## Longitudinal speed of sound, Poisson's ratio and bulk modulus of crystals that contain sulfur

The values in the following table are the longitudinal speed of sound, Poisson's ratio and bulk modulus of 11 crystals that contain sulfur. I obtained them from BEEF-vdW calculations carried out in VASP 6.6.1.

```
crystal             longitudinal speed of sound (km/s)  Poisson's ratio  bulk modulus (GPa)
TlAgS2 (I-42d)                                     3.2            0.369                41.3
BaSrCu2S2F2 (P4mm)                                 4.3            0.292                56.4
PtS (rock salt)                                    3.9            0.387               134.6
MgSnPbS3 (P3m1)                                    4.3            0.278                56.8
AgHgSCl (Pmma)                                     2.2            0.387                20.2
InCuSeS (Pmm2)                                     4.1            0.324                54.2
Pt4SeS3 (Pm-3m)                                    3.8            0.385               128.0
Pt2SeS (P4/mmm)                                    3.7            0.383               122.7
TlCuS2 (P-4m2)                                     3.6            0.331                50.5
InTlAg2S4 (I-4)                                    3.4            0.366                43.8
Pb2SeS3 (Fmm2)                                     3.4            0.320                47.1
```

A higher longitudinal speed of sound mostly goes with a higher bulk modulus in this table. The bulk modulus of BaSrCu2S2F2 is lower than that of Pt4SeS3 (56.4 GPa against 128.0 GPa), even though BaSrCu2S2F2 has the higher longitudinal speed of sound (4.3 km/s against 3.8 km/s). The highest bulk modulus in the table belongs to PtS (134.6 GPa), the lowest to AgHgSCl (20.2 GPa).